Crystals that contain potassium: computed bulk modulus and transverse speed of sound

We calculate the bulk modulus and transverse speed of sound of 10 crystals that contain potassium with PBE, using VASP 6.6.1, and collect the results in the table below. The formula fixes the mean atomic mass, so this column is not a calculated result.

| crystal | structure | mean atomic mass (u) | bulk modulus (GPa) | transverse speed of sound (km/s) |
|---|---|---|---|---|
| K2NaAlAsP | Ima2 | 39.0 | 22.82 | 2.5 |
| K2ReI6 | Fm-3m | 114.0 | 9.26 | 0.9 |
| KAgSnF6 | F-43m | 42.2 | 35.23 | 1.5 |
| KPb2 | cubic Laves | 151.2 | 22.53 | 1.0 |
| KNaSb2O6 | R3 | 40.2 | 43.24 | 2.6 |
| K2AgBi | Cmcm | 98.8 | 15.64 | 1.4 |
| K4Ag2SbAs | Amm2 | 71.1 | 18.39 | 1.6 |
| Cs3KAg2Sb2 | Pm | 112.1 | 13.80 | 1.1 |
| KLiS | P6_3/mmc | 26.0 | 27.11 | 3.2 |
| KLaHf2O6 | P4/mmm | 63.1 | 166.16 | 3.5 |

The transverse speed of sound is highest for KLaHf2O6, at 3.5 km/s, and lowest for K2ReI6, at 0.9 km/s. In most cases a higher mean atomic mass comes with a lower transverse speed of sound. A case that does not fit is the comparison of KLaHf2O6 (mean atomic mass 63.1 u, transverse speed of sound 3.5 km/s) with K2NaAlAsP (mean atomic mass 39.0 u, transverse speed of sound 2.5 km/s), where the higher mean atomic mass is accompanied by a higher transverse speed of sound.